## Table of change in volume per atom and density of states near the Fermi level for point defects in crystals that contain tellurium

This page collects change in volume per atom and density of states near the Fermi level for 7 point defects in crystals that contain tellurium. All values come from PBE+D3 calculations in CP2K.

```
crystal      crystal structure                                                                 defect  change in volume (%)  DOS within 0.4 eV of the Fermi level (states/eV per atom)
Sn2TeSe2S                 P3m1     As-doped, −1% biaxial strain in the (0001) plane, cell of 24 atoms                 −0.49                                                        0.2
CuTe                      Pmmn                                                                 25% Bi                 −0.06                                                        0.4
In2Sb2Te5Se                 Cm                                                                 20% Bi                  0.08                                                        0.4
GaSbTeSe2                  R3m                                             Pb-doped, cell of 35 atoms                  0.33                                                        0.2
Sn4Te3Se2S3                 Pm                                             Cl-doped, cell of 24 atoms                  0.47                                                        0.3
Sn2TeSeS2                 P3m1  Bi-doped, −0.75% biaxial strain in the (0001) plane, cell of 24 atoms                  3.56                                                        0.3
Cu5Sn2Te7                   C2                                                                 20% In                  7.66                                                        0.3
```

We find no clear link between density of states near the Fermi level and change in volume per atom in these data. The table places Cu5Sn2Te7 with 20% In at one end of the change in volume per atom range, with 7.66 %, and As-doped Sn2TeSe2S at the other, with −0.49 %.